# Computed distance to the site's neighbours and change in volume per atom of vanadium-doped crystals that contain oxygen

The following table gives the distance to the site's neighbours and change in volume per atom for 11 vanadium-doped crystals that contain oxygen. These values come from PBE calculations carried out in the unnamed plane-wave code.

```
crystal      crystal structure                     defect  mean distance to neighbours (Å)  change in volume (%)
GeSnO4                    Cmmm  V-doped, cell of 24 atoms                            1.958                   0.4
Li2MgMn3O8                R-3m  V-doped, cell of 28 atoms                            1.934                   0.5
WMoO6                   P4/mmm  V-doped, cell of 32 atoms                            1.886                  -1.0
Ti3WO8                    Cmmm  V-doped, cell of 24 atoms                            2.001                  -0.4
MgSeO4                    Cmcm  V-doped, cell of 36 atoms                            1.721                   0.5
ZrHfTi2O8                 Pmm2  V-doped, cell of 24 atoms                            1.963                  -0.5
Hf5N5O2                   C2/m  V-doped, cell of 36 atoms                            2.139                  -1.2
ReMoO6                  P4/nmm  V-doped, cell of 32 atoms                            1.975                   4.9
Ba4Ti2PtO10               Cmce  V-doped, cell of 34 atoms                            1.922                  -0.4
Zr3HfO8                   Pmm2  V-doped, cell of 24 atoms                            1.844                  -0.7
GeO2                      C2/m  V-doped, cell of 36 atoms                            1.886                   0.5
```

Of the crystals in the table, V-doped ReMoO6 has the largest change in volume per atom (4.9 %) and V-doped Hf5N5O2 the smallest change in volume per atom (-1.2 %). In this table, the change in volume per atom and the distance to the site's neighbours vary largely independently of each other.